## A table of crystals that contain yttrium with their mean nearest-neighbour distance, minimum direct gap and formation energy

The following table holds 14 crystals that contain yttrium. For each of them the mean nearest-neighbour distance, minimum direct gap and formation energy were calculated with r2SCAN, and the program used was VASP.

| crystal | structure | mean nearest-neighbour distance (Å) | minimum direct gap (eV) | formation energy (eV/atom) |
|---|---|---|---|---|
| Y4Sb2Se3 | P-43m | 2.89 | 0.20 | -1.219 |
| YSc2In2N5 | R-3m | 2.31 | 1.58 | -1.242 |
| YAlN2 | P4/mmm | 2.28 | 0.96 | -1.244 |
| YSc3In2N6 | Amm2 | 2.25 | 1.30 | -1.369 |
| YScAl2N4 | P4mm | 1.99 | 0.63 | -1.570 |
| YTlSe2 | R-3m | 2.99 | 2.45 | -1.627 |
| YSc3Al2N6 | Pmm2 | 2.14 | 0.90 | -1.758 |
| NaLiY2S4 | Cm | 2.68 | 2.27 | -2.128 |
| YAsO4 | I4_1/amd | 1.80 | 4.72 | -2.663 |
| YGaO3 | cubic perovskite | 2.06 | 3.99 | -2.778 |
| Y2PF3 | Cmmm | 2.27 | 1.22 | -3.225 |
| YScO3 | cubic perovskite | 2.16 | 2.85 | -3.396 |
| KYHf2O6 | Amm2 | 2.13 | 5.01 | -3.568 |
| Y3AlO6 | R-3 | 2.09 | 5.23 | -3.625 |

As a rule of thumb, a larger minimum direct gap goes with a lower formation energy in this table, with some exceptions. One exception: YSc2In2N5 has a larger minimum direct gap than YSc3Al2N6 (1.58 eV against 0.90 eV), while its formation energy is higher (-1.242 eV/atom against -1.758 eV/atom). Averaged over the 5 crystals that contain oxygen, the formation energy is -3.206 eV/atom, compared with -1.709 eV/atom for the remaining crystals. The formation energy ranges from -3.625 eV/atom for Y3AlO6 up to -1.219 eV/atom for Y4Sb2Se3.